This section reports the density and band gap of 10 crystals of space group Pmc2_1. The values were computed at the PBE+D3(BJ) level using VASP.

| crystal | density (g/cm³) | band gap (eV) |
|---|---|---|
| SO2 | 2.49 | 4.11 |
| SrH4O3 | 3.11 | 4.45 |
| SeO2 | 4.18 | 3.46 |
| SbAsS2I2 | 5.14 | 1.28 |
| Sb4Se3S3 | 5.52 | 0.86 |
| MgZnSnO4 | 5.58 | 1.82 |
| Sb2SeSI2 | 5.65 | 1.30 |
| BiSbS2I2 | 6.12 | 1.59 |
| BiSbTe3 | 7.30 | 0.35 |
| Mo2TeSe3 | 7.37 | 0.67 |

- The density ranges from 2.49 g/cm³ for SO2 to 7.37 g/cm³ for Mo2TeSe3.
- Where the band gap is larger, the density is mostly lower.
- BiSbS2I2 and Sb4Se3S3 run against this tendency. BiSbS2I2 has the larger band gap (1.59 eV against 0.86 eV), yet its density is higher (6.12 g/cm³ against 5.52 g/cm³).
- MgZnSnO4 and SbAsS2I2 likewise do not follow the tendency. With 1.82 eV, MgZnSnO4 has a larger band gap than SbAsS2I2, which reaches 1.28 eV. The density of MgZnSnO4 is nonetheless higher, at 5.58 g/cm³ against 5.14 g/cm³.

The band gaps obtained with PBE+D3(BJ) usually fall below the measured ones. Whether each of these crystals can actually be made is not shown by such calculations. Some are known only on paper.